**Table of mean nearest-neighbour distance and density: crystals that contain titanium**

For 7 crystals that contain titanium, mean nearest-neighbour distance and density were calculated with SOGGA, using VASP. The table gives the results.

| crystal | structure | mean nearest-neighbour distance (Å) | density (g/cm³) |
|---|---|---|---|
| CaTiO3 | cubic perovskite | 2.08 | 3.990 |
| SrCaTi2O6 | P4/mmm | 2.08 | 4.597 |
| TiTaSi4 | F222 | 2.53 | 6.779 |
| TiCu | P4/nmm | 2.56 | 6.734 |
| TiMnCo4Sn2 | P4/mmm | 2.57 | 9.115 |
| Ti5Se4 | I4/m | 2.58 | 5.925 |
| TiIr3 | Cu3Au type | 2.70 | 18.561 |

Sorting by mean nearest-neighbour distance brings out a trend. A larger mean nearest-neighbour distance generally means a higher density. Against the trend, Ti5Se4 has a larger mean nearest-neighbour distance than TiTaSi4, 2.58 Å against 2.53 Å, and a density that is lower, 5.925 g/cm³ against 6.779 g/cm³.